A look at formation energy, volume per atom, Fermi velocity and density of states near the Fermi level in crystals of two elements

Calculations with r2SCAN+rVV10, run in VASP, supplied the formation energy, volume per atom, Fermi velocity and density of states near the Fermi level of the 7 crystals of two elements collected in the table below.

| crystal | formation energy (eV/atom) | volume per atom (Å³) | mean Fermi velocity (×10⁵ m/s) | DOS within 0.2 eV of the Fermi level (states/eV per atom) |
|---|---|---|---|---|
| V2W (I4/mmm) | −0.05 | 14.0 | 4.307 | 1.13 |
| ReW2 (Fmmm) | 0.07 | 15.4 | 7.052 | 0.68 |
| FeO (rock salt) | −1.31 | 9.6 | 3.279 | 0.60 |
| NiTe (NiAs type) | −0.18 | 18.1 | 5.025 | 0.59 |
| HgTe (rock salt) | −0.06 | 27.8 | 8.007 | 0.57 |
| TaW2 (I4/mmm) | −0.11 | 16.3 | 7.794 | 0.38 |
| ZrPt3 (Cu3Au type) | −1.12 | 16.2 | 3.953 | 0.15 |

The volume per atom spans a range from 9.6 Å³ for FeO up to 27.8 Å³ for HgTe. There is a general trend linking the two properties. Crystals whose volume per atom is larger mostly have a Fermi velocity that is higher too. NiTe and ReW2 go against the tendency: NiTe has the larger volume per atom of the two (18.1 Å³ against 15.4 Å³), while its Fermi velocity is lower (5.025 ×10⁵ m/s against 7.052 ×10⁵ m/s). With a volume per atom of 16.3 Å³ for TaW2 and 16.2 Å³ for ZrPt3, the two crystals are nearly matched, but their Fermi velocity is not, at 7.794 ×10⁵ m/s and 3.953 ×10⁵ m/s.